### Computed gap between filled and empty levels and outward shift of the neighbours for a set of point defects in crystals that contain oxygen

The table below lists the gap between filled and empty levels and outward shift of the neighbours of 10 point defects in crystals that contain oxygen, as calculated with PBEsol in VASP.

| crystal | crystal structure | defect | gap between filled and empty levels (eV) | mean outward shift of neighbours (Å) |
|---|---|---|---|---|
| CdAs2O6 | P-31m | O vacancy, cell of 26 atoms | 1.33 | -0.060 |
| Hf2SiGeO8 | I-4 | O vacancy (next to 1 Si), cell of 23 atoms | 2.44 | -0.215 |
| MgZnO2 | P3m1 | O vacancy (next to 3 Mg and 1 Zn), cell of 31 atoms | 1.24 | -0.078 |
| SiO2 | P1 | O vacancy (site 1 of 8), cell of 23 atoms | 4.73 | -0.158 |
| Si2GeSnO8 | Cmmm | O vacancy (next to 1 Ge, 1 Si and 1 Sn), cell of 23 atoms | 2.18 | -0.103 |
| AlInO3 | R32 | O vacancy (next to 2 Al and 2 In), cell of 39 atoms | 2.14 | -0.094 |
| KLiBi2O6 | R3 | Li-on-Bi antisite (site 2 of 2), cell of 30 atoms | 0.00 | -0.356 |
| ZrHfO4 | Pmmn | Hf-on-Zr antisite, cell of 48 atoms | 4.21 | -0.015 |
| BaTiO3 | P4mm | Ti vacancy, cell of 29 atoms | 0.00 | 0.190 |
| GeSnO4 | Pnc2 | Ge-on-Sn antisite, cell of 24 atoms | 1.03 | -0.106 |

The outward shifts of the neighbours range from -0.356 Å for the Li-on-Bi antisite in KLiBi2O6 to 0.190 Å for the Ti vacancy in BaTiO3. No tendency linking the gap between filled and empty levels to the outward shift of the neighbours could be identified from these data.